Crystals of four elements: volume per atom, elastic constant C44 and elastic constant C13

Below are the volume per atom, elastic constant C44 and elastic constant C13 of 17 crystals of four elements. All values come from calculations with PET-OMat-S in UPET.

| crystal | structure | volume per atom (Å³) | C44 (GPa) | C13 (GPa) |
|---|---|---|---|---|
| Al3GaSb2As2 | P-4m2 | 26.7 | 42.1 | 40.95 |
| MgZn3CdS5 | R3m | 21.9 | 22.1 | 38.18 |
| Li2FeCuO4 | I-4m2 | 8.9 | 82.1 | 79.79 |
| Zr4Sn2CN | P-3m1 | 17.8 | 83.0 | 83.72 |
| Mg5TeSe2S2 | I-4m2 | 26.7 | 21.5 | 39.67 |
| HfNi2SnO6 | R3 | 11.5 | 73.3 | 99.33 |
| LaCoAgGe2 | I-4m2 | 19.4 | 56.3 | 68.76 |
| AlGa4P3N2 | R3m | 16.8 | 49.5 | 51.23 |
| TiNbAl2Ru4 | R-3m | 14.5 | 97.0 | 148.94 |
| CoCuSnBi | P3m1 | 19.2 | 45.4 | 53.95 |
| YNbCS | R3m | 16.0 | 92.2 | 95.30 |
| HfNbSiC | R3m | 15.0 | 31.4 | 137.17 |
| LiHgSnSb2 | P-4m2 | 31.7 | 7.4 | 23.68 |
| Al4CoCu2Ir | P4mm | 13.0 | 101.9 | 124.07 |
| YCr2BiO6 | R3 | 12.9 | 65.7 | 108.58 |
| Ca2Sn2Pb3Sb | P-4m2 | 29.2 | 14.4 | 32.15 |
| Hf2SiGeO8 | I-4m2 | 11.4 | 93.4 | 140.26 |

The elastic constant C44 and the elastic constant C13 tend to rise together: crystals with a higher elastic constant C44 mostly show a higher elastic constant C13. Compare Li2FeCuO4 and HfNbSiC. Although the elastic constant C44 of Li2FeCuO4 is higher (82.1 GPa against 31.4 GPa), its elastic constant C13 (79.79 GPa) is lower than the 137.17 GPa of HfNbSiC.